The table below gives the mean nearest-neighbour distance and maximum atomic spin moment of 6 sheets that contain hafnium. I calculated all values with r2SCAN in VASP 6.6.1.

```
crystal	mean nearest-neighbour distance (Å)	max. spin moment of an atom (μB)
HfVTe2Se2	2.6407	1.71
HfVTe2S2	2.5649	1.54
Hf2V2Te3SeS4	2.5288	1.54
HfVTeSeS2	2.5209	1.49
Hf2V2TeSe3S4	2.4781	1.44
HfVSe2S2	2.4804	1.35
```

At 1.71 μB, the maximum atomic spin moment of HfVTe2Se2 is the largest in the set. The smallest maximum atomic spin moment belongs to HfVSe2S2, with 1.35 μB. The table shows a general trend of larger mean nearest-neighbour distances in crystals with larger maximum atomic spin moments. Hf2V2TeSe3S4 does not fit this tendency: its maximum atomic spin moment is larger than that of HfVSe2S2 (1.44 μB against 1.35 μB), yet its mean nearest-neighbour distance is smaller (2.4781 Å against 2.4804 Å).